### Overview of the calculated basal-plane phonon-limited resistivity at 300 K, mean nearest-neighbour distance and c-axis product of resistivity and mean free path of crystals of three elements

Calculations with r2SCAN, carried out in the unnamed code, provided the basal-plane phonon-limited resistivity at 300 K, mean nearest-neighbour distance and c-axis product of resistivity and mean free path of the 13 crystals of three elements given in the table.

\begin{tabular}{lrrr}
\hline
crystal & basal-plane phonon-limited resistivity at 300 K (μΩ cm) & mean nearest-neighbour distance (Å) & c-axis product of resistivity and mean free path (×10⁻¹⁶ Ω m²) \\
\hline
Al2NiRu (P4/mmm) & 8.7 & 2.539 & 18.0 \\
TiW2N3 (P-6m2) & 35.9 & 2.152 & 18.6 \\
Ti3AlCu2 (P4/mmm) & 29.2 & 2.699 & 22.2 \\
AlNiCu2 (P4/mmm) & 6.2 & 2.503 & 8.3 \\
AlCo2Si2 (P-3m1) & 7.5 & 2.271 & 20.8 \\
TiMoN (P3m1) & 21.1 & 2.080 & 10.1 \\
SrCu2Ge2 (I4/mmm) & 13.8 & 2.627 & 10.3 \\
ZrNbC2 (R-3m) & 24.4 & 2.277 & 10.2 \\
InAu2Pd (I-4m2) & 11.4 & 2.903 & 8.2 \\
ZrTa2C3 (P-3m1) & 21.4 & 2.252 & 10.6 \\
TaAl3Ni2 (P4/mmm) & 13.3 & 2.534 & 11.7 \\
SrPd2Ge2 (I4/mmm) & 35.5 & 2.696 & 12.4 \\
SrGa2Pt3 (P6/mmm) & 34.2 & 2.686 & 7.3 \\
\hline
\end{tabular}

When the crystals are compared by c-axis product of resistivity and mean free path, no consistent trend in the basal-plane phonon-limited resistivity at 300 K is observed. The mean c-axis product of resistivity and mean free path amounts to 16.2 ×10⁻¹⁶ Ω m² for the 5 crystals that contain aluminium and to 11.0 ×10⁻¹⁶ Ω m² for all other crystals in the table.